**Distance to the site's neighbours and substitution energy of point defects in crystals that contain germanium**

For 17 point defects in crystals that contain germanium, we calculated the distance to the site's neighbours and substitution energy. The calculations used SevenNet-l3i5 and were carried out in SevenNet 0.13.0.

```
crystal    crystal structure                                                               defect  mean distance to neighbours (Å)  substitution energy (eV)
GeO2                  P3_121                                            N-doped, cell of 27 atoms                             1.85                       4.6
GeN2                    Pa-3                                           Se-doped, cell of 24 atoms                             1.83                       3.1
Mg2GeSnO6                 R3                                           Bi-doped, cell of 40 atoms                             2.27                       3.0
HfGe5N8                   Pm                                            C-doped, cell of 28 atoms                             1.87                       2.3
Ge5SnN8                 R-3m                                            C-doped, cell of 28 atoms                             2.02                       1.9
Ti5Ge3N             P6_3/mcm                                            C-doped, cell of 36 atoms                             2.18                       1.8
Cd2GeSnO6                 R3                                           In-doped, cell of 40 atoms                             2.16                       1.3
Si3GeO8                 Cmmm                                            F-doped, cell of 24 atoms                             2.01                       0.9
SiGe3                   C2/m  In-doped, +1% biaxial strain in the (11-20) plane, cell of 32 atoms                             2.62                       0.6
SiGe                  P2_1/m   S-doped, −1.2% biaxial strain in the (001) plane, cell of 32 atoms                             2.49                       0.4
Si6GeC                  P3m1                                           Al-doped, cell of 32 atoms                             2.38                       0.3
Si3Ge7                   R3m                                            P-doped, cell of 30 atoms                             2.45                       0.2
GeSn                    P3m1                                           Sb-doped, cell of 24 atoms                             2.73                       0.2
Si5Ge3                  P3m1    P-doped, −3% biaxial strain in the (0001) plane, cell of 32 atoms                             2.40                       0.2
MgGeP2                 I-42d                                           As-doped, cell of 32 atoms                             2.53                       0.1
GeSn2C                    Cm                                           Al-doped, cell of 36 atoms                             1.98                      -0.7
GeBiSbTe4                  –                                    Hf-doped, sheet, cell of 28 atoms                             2.93                      -1.4
```

Crystals with a larger distance to the site's neighbours tend to have a lower substitution energy. In-doped SiGe3 and Al-doped GeSn2C go against this tendency. In-doped SiGe3 has the larger distance to the site's neighbours, 2.62 Å against 1.98 Å. Yet its substitution energy is higher, 0.6 eV against -0.7 eV. The tendency also breaks down for Bi-doped Mg2GeSnO6 and F-doped Si3GeO8. With 2.27 Å, Bi-doped Mg2GeSnO6 has a larger distance to the site's neighbours than F-doped Si3GeO8, which has 2.01 Å. Even so, the substitution energy of Bi-doped Mg2GeSnO6 is higher, at 3.0 eV versus 0.9 eV. Among the crystals, 4 contain nitrogen. Their mean distance to the site's neighbours is 1.98 Å, compared with 2.37 Å for the others. Hf-doped GeBiSbTe4 has the largest distance to the site's neighbours in the table. The smallest belongs to Se-doped GeN2.

These are neutral defects. The energies take the pure elements as the source and sink of atoms.